The table lists the electron affinity, ionisation energy and band gap of 7 films with (10-10) faces, calculated with HSE06 in VASP. The crystal structures had been relaxed with PBE before these calculations.

```
crystal	crystal structure	film	electron affinity (eV)	ionisation energy (eV)	band gap (eV)
InN(10-10)	wurtzite	9.3 Å	4.72	5.7	0.99
PbS(10-10)	P6_3mc	14.2 Å	4.02	5.1	1.12
InAs(10-10)	wurtzite	7.5 Å	3.92	5.3	1.38
InSb(10-10)	wurtzite	4.0 Å	3.52	5.2	1.72
CdS(10-10)	P6_3mc	10.9 Å	4.25	6.3	2.10
SiC(10-10)	P6_3mc	10.7 Å, H-capped	2.05	5.6	3.56
LiCl(10-10)	wurtzite	6.8 Å	1.47	8.6	7.10
```

Values of the band gap lie between 0.99 eV, for InN(10-10), and 7.10 eV, for LiCl(10-10). The electron affinity mostly decreases as the band gap increases. The trend does not hold for CdS(10-10) and InAs(10-10). Although the band gap of CdS(10-10) is larger (2.10 eV compared with 1.38 eV), its electron affinity is larger, at 4.25 eV against 3.92 eV.